Data set of band gaps for crystals of space group P6_3mc

For 14 crystals of space group P6_3mc, the table reports the band gaps. These are calculated values: GPAW was used with PBEsol throughout. Before these calculations, all structures were relaxed with a different method, PBE. The mean atomic mass in the table is not a result of the calculations. It follows directly from the chemical formula.

| crystal | mean atomic mass (u) | band gap (eV) |
|---|---|---|
| ScGaAu | 103.88 | 0.000 |
| MgHgSe2 | 95.71 | 0.219 |
| HfC | 95.25 | 0.731 |
| Cd2SeS | 83.96 | 0.522 |
| TaCuS2 | 77.15 | 0.000 |
| WSiC2 | 58.99 | 0.000 |
| TaSiC2 | 58.26 | 0.000 |
| CdHSeCl | 56.96 | 1.662 |
| Ba3GaPO7 | 52.06 | 3.272 |
| HfSiO4 | 45.10 | 4.897 |
| ZrSiO4 | 30.55 | 5.006 |
| SiGeO4 | 27.45 | 4.066 |
| TiSi2C3 | 23.34 | 1.088 |
| TiSiO4 | 23.32 | 3.995 |

The series TiSiO4 3.995 eV, ZrSiO4 5.006 eV, HfSiO4 4.897 eV replaces one element by the next heavier member of its group each time. The band gap does not change in one direction throughout. Crystals with a higher mean atomic mass mostly have a smaller band gap, though not in every case. Compare HfC with TaSiC2. Although HfC has the higher mean atomic mass (95.25 u, against 58.26 u for TaSiC2), its band gap of 0.731 eV is larger than the 0.000 eV of TaSiC2. Likewise, HfSiO4 has a higher mean atomic mass than TiSi2C3 (45.10 u and 23.34 u), yet the band gap of HfSiO4 (4.897 eV) is larger than the band gap of TiSi2C3 (1.088 eV). With a mean atomic mass of 23.34 u for TiSi2C3 and 23.32 u for TiSiO4, the two are close in this respect. Their band gap, however, differs clearly, at 1.088 eV against 3.995 eV.